## Overview of the calculated effective hole mass and effective electron mass of crystals of three elements

The table collects the calculated effective hole mass and effective electron mass of 8 crystals of three elements, obtained with r2SCAN as implemented in the unnamed plane-wave code. The mean atomic mass is not a result of the calculations but follows directly from the chemical formula.

```
crystal   structure  mean atomic mass (u)  hole mass (mₑ)  electron mass (mₑ)
Si3GeO8          C2                  23.7           2.402                 0.6
Zn2TeSe          Cm                  84.3           0.250                 0.1
K2TeCl6       Fm-3m                  46.5           1.828                 0.6
YAl4N5         C2/m                  26.7           0.514                 0.6
Sn4Se7S          C2                  88.3           0.535                 0.3
AuBS2         I-42d                  68.0           0.660                 0.2
AlGa5As6         R3                  68.8           0.171                 0.1
MgSn3O4         P-1                  55.6           1.046                 0.5
```

In most cases, the effective electron mass is larger where the effective hole mass is larger. An exception to this tendency is provided by AuBS2 and YAl4N5: AuBS2 has the larger effective hole mass of the two (0.660 mₑ against 0.514 mₑ), yet its effective electron mass (0.2 mₑ) is smaller than that of YAl4N5 (0.6 mₑ). The largest effective hole mass in the table is found for Si3GeO8 (2.402 mₑ), and the smallest effective hole mass for AlGa5As6 (0.171 mₑ).